I ran vdW-DF-C09 calculations in SIESTA 5.4.2 for 9 crystals with the rock-salt structure, and the table collects the resulting minimum direct gap and lattice parameter a. Unlike the other values, the mean atomic mass comes straight from the chemical formula.

| crystal | minimum direct gap (eV) | mean atomic mass (u) | a (Å) |
|---|---|---|---|
| MgO | 4.500 | 20.15 | 4.2393 |
| KH | 3.362 | 20.05 | 5.6061 |
| TlCl | 2.228 | 119.91 | 6.3423 |
| LiCl | 6.507 | 21.20 | 5.1029 |
| AgCl | 3.249 | 71.66 | 5.4717 |
| RbF | 5.873 | 52.23 | 5.5873 |
| BaSe | 2.432 | 108.15 | 6.5663 |
| NaCl | 5.225 | 29.22 | 5.6105 |
| CsCl | 5.089 | 84.18 | 6.8376 |

If I sort the table by lattice parameter a, CsCl comes out on top at 6.8376 Å and MgO at the bottom at 4.2393 Å. Crystals with a higher mean atomic mass mostly turn out to have a larger lattice parameter a as well. The tendency does not hold for TlCl compared with CsCl. Although the mean atomic mass of TlCl is higher (119.91 u against 84.18 u), its lattice parameter a, 6.3423 Å, is smaller than the 6.8376 Å of CsCl.